This screening covered 17 crystals that contain oxygen. Their maximum atomic spin moment and band gap on the k-point mesh were computed with PBE+U in VASP 6.6.1 and are collected in the table. Gaps under 0.1 eV are given as zero.

\begin{tabular}{lrr}
\hline
crystal & max. spin moment of an atom (μB) & gap on the k-point mesh (eV) \\
\hline
GdTeO3F (P-1) & 6.84 & 3.4 \\
MnSb2O4 (P4\_2/mbc) & 4.61 & 1.8 \\
Mn4Co3O8 (C2/m) & 4.57 & 1.1 \\
Mn4PdO5 (P2/m) & 4.56 & 0.0 \\
MnCu2O2F (P-1) & 4.50 & 0.0 \\
Mn3FeAg2O8 (Pmc2\_1) & 4.27 & 0.2 \\
BaMn2B2O7 (P1) & 3.96 & 0.7 \\
Zn2FeAs2O8 (P2\_1/c) & 3.76 & 1.6 \\
CrAgSbO4 (Imma) & 3.70 & 0.2 \\
RbFeCuO2 (C2/m) & 3.67 & 0.9 \\
NbMnBi3O9 (P2\_1) & 3.08 & 0.8 \\
Ca4Cr6O13 (I-43m) & 2.96 & 0.0 \\
K2Zn2Cr2O7 (Pnn2) & 2.01 & 1.7 \\
La4VAgO8 (Cmmm) & 1.82 & 0.8 \\
K2Ta4Ni2O13 (C2/m) & 1.80 & 3.1 \\
K4V2NiO6 (C2/m) & 1.73 & 1.3 \\
Li2Ta2Co2O9 (P-3c1) & 0.00 & 2.1 \\
\hline
\end{tabular}

Across the table, the maximum atomic spin moment does not follow the band gap on the k-point mesh in any obvious way. Averaged over the 3 crystals that contain potassium, the band gap on the k-point mesh is 2.0 eV. For the remaining crystals the mean is 1.0 eV.

Calculations of this kind do not show whether all of these crystals can be made, and some of them exist only on paper.